We calculated the shear modulus and volume per atom of 11 crystals that contain zirconium with PET-OMat-S. The calculations were run in UPET, and the results are collected in the table below. The calculations say nothing about whether each of these crystals can actually be made, and some of them exist only on paper.

```
crystal	shear modulus (GPa)	volume per atom (Å³)
ZrO2 (I4_1/amd)	43.5	14.592
Zr2VRu3Si3 (Amm2)	94.2	15.273
ZrHfMo2N4 (Cm)	149.8	10.895
Zr4Al2CN (P312)	84.6	16.997
ZrHfRuN3 (P2_1/m)	115.5	11.498
ZrTi2TaSi8 (C222)	102.1	14.962
ZrTi2VSi6Ge2 (C222)	96.3	14.971
Zr4BS2N (P-3m1)	97.4	15.750
Cs2BaZrS4 (P-3m1)	11.7	31.579
Zr4CoIr7 (C2/m)	99.9	16.630
Zr3Ti2N5 (Immm)	135.9	11.183
```

The highest shear modulus in the table belongs to ZrHfMo2N4 (149.8 GPa). The lowest shear modulus belongs to Cs2BaZrS4 (11.7 GPa). Broadly, the volume per atom moves against the shear modulus: a higher shear modulus mostly goes with a smaller volume per atom. One exception is Zr4CoIr7. Its shear modulus is higher than that of ZrO2 (99.9 GPa against 43.5 GPa), yet its volume per atom is larger (16.630 Å³ against 14.592 Å³).